Calculated data: surface energy, electron affinity and band gap of 10 films with (110) faces. Method: PBEsol. Program: ABINIT.

```
crystal       crystal structure    film  surface energy (J/m²)  electron affinity (eV)  band gap (eV)
BP(110)             zinc blende  12.8 Å                    2.2                   5.201          0.306
LiVF4(110)               I4_1/a   6.9 Å                    0.4                   3.921          0.717
GaP(110)            zinc blende   9.6 Å                    0.9                   4.461          0.864
AlP(110)            zinc blende   9.7 Å                    1.0                   4.831          0.895
ZnTe(110)           zinc blende  10.7 Å                    0.3                   3.422          1.714
RbH(110)              rock salt  10.5 Å                    0.3                   1.013          2.127
LiSi2N3(110)             Cmc2_1   4.6 Å                    1.8                   2.012          3.283
NaBr(110)             rock salt   6.3 Å                    0.3                   2.312          3.459
RbBr(110)             CsCl type   8.6 Å                    0.2                   1.578          3.549
CsI(110)              rock salt   5.4 Å                    0.1                   1.560          3.842
```

The electron affinity mostly runs against the band gap. A larger band gap tends to mean a smaller electron affinity. Compare AlP(110) with LiVF4(110). AlP(110) has the larger band gap (0.895 eV against 0.717 eV), but its electron affinity is larger (4.831 eV against 3.921 eV). For electron affinity, the top value is 5.201 eV, for BP(110). The bottom value is 1.013 eV, for RbH(110).